### Log entry: longitudinal speed of sound, Debye temperature and density of crystals of four elements

For 6 crystals of four elements we now have longitudinal speed of sound, Debye temperature and density, calculated at the r2SCAN level in GPAW 26.7.0. They are all in the table.

```
crystal	structure	longitudinal speed of sound (km/s)	elastic Debye temperature (K)	density (g/cm³)
GaCuHg2Te4	I-4	3.2	177	7.0
Cs2NaYCl6	Fm-3m	3.5	213	3.2
Ga2InSb2As	I-4m2	4.2	258	5.5
Cd2SnPbP4	I-4	4.3	262	5.3
HfZn3AlGa2	C2/m	4.7	345	7.2
Li2Zn2SbP	P-4m2	4.9	373	4.5
```

The Debye temperature of Li2Zn2SbP is highest in the table at 373 K, while that of GaCuHg2Te4 is lowest at 177 K. Longitudinal speed of sound and Debye temperature give the same ranking for every crystal in the table.